## Crystals of space group P4/mmm: minimum direct gap and volume per atom

Below are the minimum direct gap and volume per atom of 13 crystals of space group P4/mmm. None of these values is measured: each was calculated with PBEsol, using SIESTA 5.4.2.

| crystal | minimum direct gap (eV) | volume per atom (Å³) |
|---|---|---|
| BaZrAl2O6 | 2.08 | 10.482 |
| BaTiAl2O6 | 0.90 | 10.300 |
| KZn4As3 | 0.31 | 21.041 |
| Li2AgN | 1.04 | 15.923 |
| Sr2ScNbO6 | 0.77 | 13.180 |
| LiGaO2 | 0.82 | 8.473 |
| TaInSn2O6 | 1.69 | 13.665 |
| NaLaHf2O6 | 3.65 | 13.473 |
| Hf3SnO8 | 1.61 | 10.818 |
| Hf3TiO8 | 1.45 | 10.286 |
| YBi2IO4 | 1.70 | 18.351 |
| TaBrO2 | 1.98 | 19.346 |
| RbZn4As3 | 0.24 | 21.665 |

The volume per atom ranges from 8.473 Å³ for LiGaO2 to 21.665 Å³ for RbZn4As3. In this table there is no clear relation between the minimum direct gap and the volume per atom. Averaged over the 10 crystals that contain oxygen, the volume per atom is 12.837 Å³. The remaining crystals average 19.543 Å³.